Maximum gap near the Fermi level and maximum atomic spin moment for point defects in crystals that contain lanthanum

Listed here are 14 point defects in crystals that contain lanthanum with their maximum gap near the Fermi level and maximum atomic spin moment. All values were calculated with PBE in Quantum ESPRESSO 7.5.

```
crystal    crystal structure                                                                defect  max. gap near the Fermi level (eV)  max. spin moment of an atom (μB)
LaYAl2O6                 R32                                           Y vacancy, cell of 39 atoms                                4.56                               0.3
LaYAlGaO6                 R3                                           Y vacancy, cell of 39 atoms                                4.40                               0.3
La2AlGaO6                R-3                                            Zn-doped, cell of 40 atoms                                4.32                               0.1
LaLuY2O6                P3m1                                            Sr-doped, cell of 30 atoms                                4.17                               0.1
LaYTa2O8                  P2                      Y-on-Ta antisite (site 1 of 2), cell of 24 atoms                                4.00                               0.4
La5YO9                  P3m1                            La vacancy (site 5 of 5), cell of 44 atoms                                3.81                               0.3
RbLaO2                  R-3m                                          Rb vacancy, cell of 27 atoms                                3.65                               0.1
La3NbO7                 Cmcm                                          Nb vacancy, cell of 43 atoms                                2.92                               0.6
LaLuO3                  P3m1                                            Hf-doped, cell of 30 atoms                                2.89                               0.1
LaTi2TaO8              I-4m2                                            Ga-doped, cell of 36 atoms                                2.75                               0.1
LaScSi2O7                 C2                                          Si vacancy, cell of 32 atoms                                2.73                               0.6
LaLuSO2                 P3m1  Sr-doped, +1.5% biaxial strain in the (0001) plane, cell of 35 atoms                                2.61                               0.2
LaNbSi2O8              I-4m2                     Nb-on-Si antisite (site 1 of 2), cell of 36 atoms                                1.91                               0.2
CsLaNF                   R3m                                             C-doped, cell of 28 atoms                                0.94                               0.6
```

For maximum gap near the Fermi level, the extremes are the Y vacancy in LaYAl2O6 with 4.56 eV and C-doped CsLaNF with 0.94 eV. Sorting the entries by maximum atomic spin moment gives no recognizable pattern in the maximum gap near the Fermi level. Split by whether they contain aluminium, the crystals give mean values of maximum gap near the Fermi level of 4.43 eV for the 3 that do and 2.94 eV for those that do not.